# Table of minimum direct gap, density and volume per atom, crystals of two elements

Calculated values (PBEsol, GPAW) of the minimum direct gap, density and volume per atom are tabulated for 9 crystals of two elements.

```
crystal	structure	minimum direct gap (eV)	density (g/cm³)	volume per atom (Å³)
Si5Sn3	Pm	0.25	4.14	24.921
SiGe5	Imm2	0.46	4.82	22.443
Na2Se3	Cmc2_1	0.66	3.97	23.656
InBr	Cmcm	0.89	5.39	29.999
ScCl3	ReO3 type	3.18	2.11	29.776
GeO2	P2_13	3.35	3.58	16.157
SbF3	Fm-3m	3.49	6.76	10.982
MgS	rock salt	3.71	2.69	17.372
SiO2	P6_422	5.65	2.37	14.023
```

The volume per atom ranges from 10.982 Å³ for SbF3 to 29.999 Å³ for InBr. A tendency is seen for the volume per atom to be smaller in crystals whose minimum direct gap is larger. ScCl3 and SiGe5 run against this. ScCl3 has the larger minimum direct gap (3.18 eV against 0.46 eV), but its volume per atom, 29.776 Å³, is larger than the 22.443 Å³ of SiGe5.